The table below lists the maximum atomic spin moment and maximum gap near the Fermi level of 8 point defects in crystals that contain nitrogen, all calculated with HSE06@PBE in GPAW. Structure relaxation was done in an earlier step, using r2SCAN.

| crystal | crystal structure | defect | max. spin moment of an atom (μB) | max. gap near the Fermi level (eV) |
|---|---|---|---|---|
| Ba3SrH6Se12N2 | P-6 | P-doped, cell of 24 atoms | 0.31 | 0.87 |
| Mg2SiGeN4 | P2_1 | Bi-doped, cell of 32 atoms | 0.24 | 1.35 |
| Al3InN4 | Pm | 6.25% C | 0.18 | 1.37 |
| Si3Ge3N8 | R3 | C-doped, cell of 28 atoms | 0.22 | 2.20 |
| Si5GeN8 | Pm | 12.5% C | 0.22 | 2.53 |
| BaSi6N8 | Imm2 | 6.25% C | 0.18 | 2.62 |
| NaH2N | Fddd | N interstitial, cell of 33 atoms | 0.18 | 2.72 |
| ZnH8Br2N4 | C2/m | N-on-Br antisite, cell of 30 atoms | 0.64 | 3.25 |

If you compare maximum atomic spin moment with maximum gap near the Fermi level row by row, no consistent trend shows up. The maximum gap near the Fermi level spans from 0.87 eV for P-doped Ba3SrH6Se12N2 up to 3.25 eV for the N-on-Br antisite in ZnH8Br2N4.